Calculated shear modulus and bulk modulus for crystals of space group P2/m

Take 12 crystals of space group P2/m. Their shear modulus and bulk modulus were worked out with SevenNet-0 in SevenNet 0.13.0, and that is what the table shows. We didn't calculate the mean atomic mass. You can read it off the chemical formula.

| crystal | shear modulus (GPa) | mean atomic mass (u) | bulk modulus (GPa) |
|---|---|---|---|
| ZrW2MoN4 | 116.87 | 76.4 | 354.9 |
| HfTiO | 75.42 | 80.8 | 224.5 |
| SiGe2SnO8 | 116.90 | 35.0 | 220.6 |
| Co4PdPt2Ir | 63.88 | 115.6 | 207.4 |
| Nb4Co7Cu | 53.09 | 70.6 | 201.1 |
| ZrHf3O8 | 89.92 | 62.9 | 191.8 |
| ZrTaW2 | 17.08 | 160.0 | 180.6 |
| FeNi2Cu | 59.81 | 59.2 | 175.5 |
| Nb3VO8 | 49.69 | 38.1 | 148.1 |
| Li2VAlO4 | 33.95 | 19.5 | 99.2 |
| CaLuAl4Ge4 | 11.06 | 61.3 | 60.9 |
| BaLuAl4Ge4 | 14.35 | 71.1 | 56.1 |

SiGe2SnO8 comes out with the highest shear modulus in the table, 116.90 GPa, while CaLuAl4Ge4 has the lowest, 11.06 GPa. The shear modulus and the bulk modulus go the same way on the whole, in that the higher the one, the higher the other, as a rule rather than without fail. The tendency does not hold for every pair. ZrHf3O8 has the higher shear modulus (89.92 GPa against 63.88 GPa for Co4PdPt2Ir), yet its bulk modulus of 191.8 GPa is lower than that of Co4PdPt2Ir, at 207.4 GPa. We see the same kind of exception again with Nb3VO8 and ZrTaW2. Here Nb3VO8 has the higher shear modulus, 49.69 GPa against 17.08 GPa for ZrTaW2, so you might expect its bulk modulus to follow, but the bulk modulus of Nb3VO8 is lower, at 148.1 GPa compared with 180.6 GPa. The mean shear modulus is 19.79 GPa for the 3 crystals that contain aluminium and 71.41 GPa for all the rest.

Calculations like these can't show whether every one of these crystals can be made, and some are known only on paper.